For 9 crystals of space group Imm2 that contain oxygen, we calculated the band gap, formation energy, effective electron mass and effective hole mass with PBEsol, using CP2K 2026.2. The results are collected in the table below.

| crystal | band gap (eV) | formation energy (eV/atom) | electron mass (mₑ) | hole mass (mₑ) |
|---|---|---|---|---|
| NaLaHf2O6 | 4.06 | -3.382 | 0.907 | 1.863 |
| BaSr2CaZr4O12 | 3.43 | -3.330 | 0.697 | 1.719 |
| LaLuAl2O6 | 4.37 | -3.323 | 0.793 | 0.991 |
| LaScAl2O6 | 3.71 | -3.274 | 1.531 | 1.075 |
| TiSi2GeO8 | 1.65 | -2.507 | 1.234 | 1.458 |
| ZrSi2GeO8 | 2.27 | -2.507 | 0.366 | 1.592 |
| K4HfCO6 | 3.41 | -2.067 | 0.561 | 6.041 |
| Si2GeSnO8 | 2.10 | -2.064 | 0.276 | 1.374 |
| K4ZrCO6 | 3.35 | -2.027 | 0.588 | 3.584 |

Of all the entries, LaLuAl2O6 reaches the largest band gap (4.37 eV), while TiSi2GeO8 has the smallest band gap (1.65 eV). Crystals with a higher formation energy mostly show a smaller band gap, although not every pair need follow this.

One departure concerns K4ZrCO6 and TiSi2GeO8. With -2.027 eV/atom, K4ZrCO6 has a higher formation energy than TiSi2GeO8 with -2.507 eV/atom, but its band gap is larger: 3.35 eV compared with 1.65 eV. Although their formation energy is nearly identical, -2.067 eV/atom for K4HfCO6 and -2.064 eV/atom for Si2GeSnO8, the two differ clearly in band gap, with 3.41 eV and 2.10 eV.